For each of 10 sheets that contain tin, the table gives the mean nearest-neighbour distance, ionisation energy and layer spacing as calculated with PBE+D3(BJ) in Quantum ESPRESSO 7.5.

```
crystal,form,mean nearest-neighbour distance (Å),ionisation energy (eV),layer spacing (Å)
SnO2,"parallel, O over a deeper O",2.116,8.29,4.65
BaSnF4,2 layers,2.347,5.56,10.93
Sn2BrN,2 layers,2.386,5.29,10.92
GeSnS4,2 layers,2.462,6.46,5.78
GeSn3S8,2 layers,2.514,6.58,5.81
SnS2,4 layers,2.583,6.63,5.81
GeSnSe4,2 layers,2.611,5.71,5.92
SnSeS,3 layers,2.644,6.08,5.93
SnSe2,"parallel, Se over a deeper Se",2.731,5.95,5.96
SnPbI4,3 layers,3.198,5.87,6.99
```

Values of ionisation energy range from 5.29 eV for Sn2BrN to 8.29 eV for SnO2. On the whole, the layer spacing falls as the ionisation energy rises. SnSe2 and GeSnSe4 run against this: SnSe2 has the higher ionisation energy (5.95 eV against 5.71 eV), yet its layer spacing is larger, 5.96 Å against 5.92 Å.